Single layers compared by effective hole mass and energy above the bulk

Calculations with rev-vdW-DF2, run in CP2K, supplied the effective hole mass and energy above the bulk of the 14 single layers collected in the table below.

\begin{tabular}{lrr}
\hline
crystal & hole mass (mₑ) & energy above the bulk (J/m²) \\
\hline
WMoSe3S & 0.55 & 0.4 \\
GeSb2Te3Se & 0.92 & 0.5 \\
Sn2Se3S & 0.40 & 0.3 \\
MoTe2 & 0.68 & 0.4 \\
SnSb2Te4 & 0.17 & 0.4 \\
W2MoSe3S3 & 0.51 & 0.4 \\
MoO3 & 1.20 & 0.3 \\
ZrHf3Se8 & 0.18 & 0.3 \\
WTeSe & 0.53 & 0.4 \\
GeS & 0.33 & 0.6 \\
WMoO6 & 1.14 & 0.4 \\
WTe2 & 0.40 & 0.4 \\
ScGeBiTe4 & 0.47 & 0.4 \\
ZrHfSe4 & 0.18 & 0.3 \\
\hline
\end{tabular}

No consistent relation between the energy above the bulk and the effective hole mass emerges from these values. The effective hole mass spans a range from 0.17 mₑ for SnSb2Te4 up to 1.20 mₑ for MoO3.